### Films that contain zinc: calculated band gap and mean nearest-neighbour distance

Below are 19 films that contain zinc. For each one, unnamed-code calculations at the r2SCAN level give the band gap and mean nearest-neighbour distance shown.

| crystal | crystal structure | film | band gap (eV) | mean nearest-neighbour distance (Å) |
|---|---|---|---|---|
| ZnGeO3(10-11) | R-3 | 12.4 Å | 2.4 | 1.8429 |
| MgZn2O3(010) | Imm2 | 14.7 Å | 2.1 | 1.9355 |
| SrZnO2(010) | Pnma | 5.0 Å | 1.5 | 2.0014 |
| Zn6Cd2TeS7(11-20) | – | 8 Å, Te at the surface | 2.7 | 2.3269 |
| LaZnPO(100) | P4/nmm | 10.0 Å | 1.2 | 2.3476 |
| Zn5Te3S2(11-20) | R3m | 8.2 Å | 2.3 | 2.4116 |
| Zn3Hg2Se5(100) | Imm2 | 4.1 Å | 2.1 | 2.4200 |
| Zn5Ga5Cu3Ag2Ir5(100) | – | 10 Å, Ag at the surface | 0.0 | 2.5796 |
| MgZn4Te5(11-20) | R3m | 4.3 Å | 2.5 | 2.5934 |
| ZnTe(11-20) | P6_422 | 9.2 Å | 0.9 | 2.6165 |
| MgZn2Te3(100) | Imm2 | 6.5 Å | 2.2 | 2.6273 |
| Zn2CdTe3(100) | I-4m2 | 11.0 Å | 1.9 | 2.6516 |
| ZnCdTe2(11-20) | P3m1 | 13.3 Å | 1.9 | 2.6702 |
| K4ZnP2(11-20) | R-3m | 8.5 Å | 0.6 | 2.7612 |
| Hf4ZnCuPt2(110) | – | 9 Å, Zn at the surface | 0.0 | 2.7660 |
| Lu4Zn2CuIr(10-10) | R-3m | 5.5 Å | 0.0 | 2.7699 |
| Mg2ZnAg(110) | Heusler | 14.1 Å | 0.0 | 2.8252 |
| Th3LaZn2(110) | Fmm2 | 9.7 Å | 0.0 | 2.9757 |
| Th4ZnAg(101) | – | 9 Å, Zn at the surface | 0.0 | 3.0477 |

The band gap and the mean nearest-neighbour distance mostly move in opposite directions: where the band gap is larger, the mean nearest-neighbour distance is usually smaller. MgZn4Te5(11-20) does not fit this tendency: its band gap is larger than that of SrZnO2(010) (2.5 eV against 1.5 eV), yet its mean nearest-neighbour distance is larger, 2.5934 Å against 2.0014 Å.